### Computed mean nearest-neighbour distance and formation energy for crystals of space group Pm

The following table gives mean nearest-neighbour distance and formation energy for 8 crystals of space group Pm. The values were obtained from r2SCAN calculations performed with VASP. The mean atomic mass is not a calculated result but follows directly from the chemical formula.

\begin{tabular}{lrrr}
\hline
crystal & mean nearest-neighbour distance (Å) & formation energy (eV/atom) & mean atomic mass (u) \\
\hline
TaNbW2S8 & 2.3920 & -0.77 & 75 \\
YGaIn2N4 & 2.0729 & -0.62 & 56 \\
Ga3In5Sb5P3 & 2.5746 & -0.23 & 93 \\
NiPd3Ir2Si3 & 2.3673 & -0.58 & 94 \\
ZrSi7C8 & 1.8972 & -0.24 & 24 \\
Si5GeSnC5 & 1.9563 & 0.18 & 33 \\
RbAuH2S2 & 1.8057 & -0.43 & 58 \\
Zn4TeSe2S & 2.4171 & -0.77 & 72 \\
\hline
\end{tabular}

The mean nearest-neighbour distance ranges from 1.8057 Å for RbAuH2S2 to 2.5746 Å for Ga3In5Sb5P3. A higher mean atomic mass is, for the most part, accompanied by a larger mean nearest-neighbour distance. The tendency does not hold for NiPd3Ir2Si3 compared with Zn4TeSe2S. Although the mean atomic mass of NiPd3Ir2Si3 is higher, 94 u as opposed to 72 u, its mean nearest-neighbour distance of 2.3673 Å is smaller than the 2.4171 Å of Zn4TeSe2S.